For each of 7 sheets that contain tin, the table records the ionisation energy, mean nearest-neighbour distance and minimum direct gap as calculated with r2SCAN+D3(BJ) in VASP.

```
crystal            form  ionisation energy (eV)  mean nearest-neighbour distance (Å)  minimum direct gap (eV)
SnSe2          3 layers                     6.3                                2.709                      1.3
GeSn3Se8       2 layers                     6.2                                2.647                      0.7
TiSn2Se6   single layer                     6.0                                2.635                      0.8
Hf2SnS6    single layer                     6.9                                2.521                      2.0
GeSnSe2S2      2 layers                     6.1                                2.513                      0.6
Zr2PtSnS8  single layer                     6.7                                2.470                      1.3
GeSn2S6    single layer                     6.9                                2.457                      1.9
```

- A higher ionisation energy generally goes with a larger minimum direct gap in this table, with some exceptions.
- Compared with TiSn2Se6, GeSn3Se8 has the higher ionisation energy (6.2 eV against 6.0 eV) and yet the smaller minimum direct gap (0.7 eV against 0.8 eV).
- A mean ionisation energy of 6.2 eV is found for the 4 crystals that contain selenium, and one of 6.8 eV for the remainder.